Computed values for point defects in crystals that contain oxygen: maximum gap near the Fermi level and maximum atomic spin moment

These are my r2SCANh results from VASP for 10 point defects in crystals that contain oxygen, listing the maximum gap near the Fermi level and maximum atomic spin moment of each. The crystal structures come from a prior r2SCAN relaxation.

\begin{tabular}{lrrrr}
\hline
crystal & crystal structure & defect & max. gap near the Fermi level (eV) & max. spin moment of an atom (μB) \\
\hline
NiO & rock salt & C-doped, cell of 32 atoms & 1.1 & 1.733 \\
Li2O & R-3m & 25\% N, +2\% biaxial strain in the (111) plane & 4.1 & 0.574 \\
Zn2Ni3O8 & P6\_3mc & Zn vacancy (4-fold site), cell of 25 atoms & 0.7 & 0.548 \\
CdO & zinc blende & Cd vacancy, cell of 31 atoms & 0.4 & 0.348 \\
Zr2HfTiO8 & Cmmm & P-doped, cell of 24 atoms & 1.6 & 0.347 \\
Na2BiSbO4 & C2 & N-doped, cell of 32 atoms & 1.4 & 0.287 \\
CaWO4 & I4\_1/a & Nb-doped, cell of 24 atoms & 4.4 & 0.190 \\
LaAsO4 & I4\_1/a & Ge-doped, cell of 24 atoms & 5.2 & 0.186 \\
LiIO3 & P6\_3 & Sn-doped, cell of 30 atoms & 3.1 & 0.186 \\
BeO & P4\_2/mnm & H-doped, cell of 64 atoms & 5.5 & 0.148 \\
\hline
\end{tabular}

I get the largest maximum atomic spin moment for C-doped NiO, 1.733 μB, and the smallest maximum atomic spin moment for H-doped BeO, 0.148 μB. Crystals with a larger maximum gap near the Fermi level mostly have a smaller maximum atomic spin moment, though not in every case. I'd point to Li2O with 25% N and N-doped Na2BiSbO4 as one exception. The maximum gap near the Fermi level is 4.1 eV for Li2O with 25% N and 1.4 eV for N-doped Na2BiSbO4, while the maximum atomic spin moment is 0.574 μB for Li2O with 25% N and 0.287 μB for N-doped Na2BiSbO4, so the maximum atomic spin moment of Li2O with 25% N is larger despite its larger maximum gap near the Fermi level.